**Calculated electron affinity, ionisation energy and band gap of films with (11-20) faces**

For 10 films with (11-20) faces I calculated the electron affinity, ionisation energy and band gap with PBE, running the calculations in GPAW 26.7.0. The table lists the results. The structures used here had already been relaxed with PBEsol.

<table>
<tr><th>crystal</th><th>crystal structure</th><th>film</th><th>electron affinity (eV)</th><th>ionisation energy (eV)</th><th>band gap (eV)</th></tr>
<tr><td>CdGeAsP(11-20)</td><td>R3m</td><td>8.1 Å</td><td>4.5</td><td>4.7</td><td>0.2</td></tr>
<tr><td>CsBrF6(11-20)</td><td>R-3</td><td>4.0 Å</td><td>4.4</td><td>8.1</td><td>3.7</td></tr>
<tr><td>GaInP2(11-20)</td><td>R3m</td><td>8.0 Å</td><td>4.0</td><td>5.3</td><td>1.3</td></tr>
<tr><td>SiGePbC(11-20)</td><td>R3m</td><td>3.8 Å</td><td>3.9</td><td>4.8</td><td>0.8</td></tr>
<tr><td>AlGaBi2(11-20)</td><td>P3m1</td><td>11.2 Å</td><td>3.9</td><td>4.3</td><td>0.5</td></tr>
<tr><td>GaAs(11-20)</td><td>wurtzite</td><td>12.0 Å</td><td>3.8</td><td>5.0</td><td>1.2</td></tr>
<tr><td>GeTe(11-20)</td><td>R3m</td><td>8.3 Å</td><td>3.8</td><td>4.5</td><td>0.7</td></tr>
<tr><td>Al2O3(11-20)</td><td>R-3</td><td>9.6 Å</td><td>3.5</td><td>7.3</td><td>3.8</td></tr>
<tr><td>Mg2Zn2Se3O(11-20)</td><td>–</td><td>8 Å, O at the surface</td><td>3.4</td><td>5.7</td><td>2.3</td></tr>
<tr><td>Al2PN(11-20)</td><td>R3m</td><td>3.4 Å</td><td>3.2</td><td>5.9</td><td>2.7</td></tr>
</table>

In this table CsBrF6(11-20) reaches the highest ionisation energy, 8.1 eV, while AlGaBi2(11-20) has the lowest ionisation energy, 4.3 eV. Most crystals with a larger band gap also come out with a higher ionisation energy. Compare AlGaBi2(11-20) with CdGeAsP(11-20). With 0.5 eV against 0.2 eV, AlGaBi2(11-20) has a larger band gap, yet its ionisation energy of 4.3 eV is lower than the 4.7 eV of CdGeAsP(11-20). For the 3 crystals that contain germanium, the ionisation energy averages 4.7 eV, against 5.9 eV for the remaining ones.